For 6 crystals of space group P-3m1 that contain gold, the c-axis product of resistivity and mean free path and density were calculated at the PBE level using VASP 6.6.1. The results are collected in the following table.

| crystal | c-axis product of resistivity and mean free path (×10⁻¹⁶ Ω m²) | density (g/cm³) |
|---|---|---|
| Ni3Ag2Au | 8.7 | 11.429 |
| AgAuSn2 | 14.6 | 9.399 |
| AuMo2 | 5.9 | 13.023 |
| In2Ni3Au | 11.2 | 11.031 |
| Au5Mo | 7.7 | 16.992 |
| Ni3AuSn2 | 13.7 | 11.032 |

Reading down the density column, the highest value is that of Au5Mo, 16.992 g/cm³, and the lowest value is that of AgAuSn2, 9.399 g/cm³. A larger c-axis product of resistivity and mean free path mostly goes with a lower density in this table. Compare Au5Mo and AuMo2: the c-axis product of resistivity and mean free path is 7.7 ×10⁻¹⁶ Ω m² for Au5Mo and 5.9 ×10⁻¹⁶ Ω m² for AuMo2, so Au5Mo has the larger c-axis product of resistivity and mean free path. Its density, however, is higher: 16.992 g/cm³ against 13.023 g/cm³. With PBE, volumes tend to be slightly too large, and densities correspondingly slightly too low.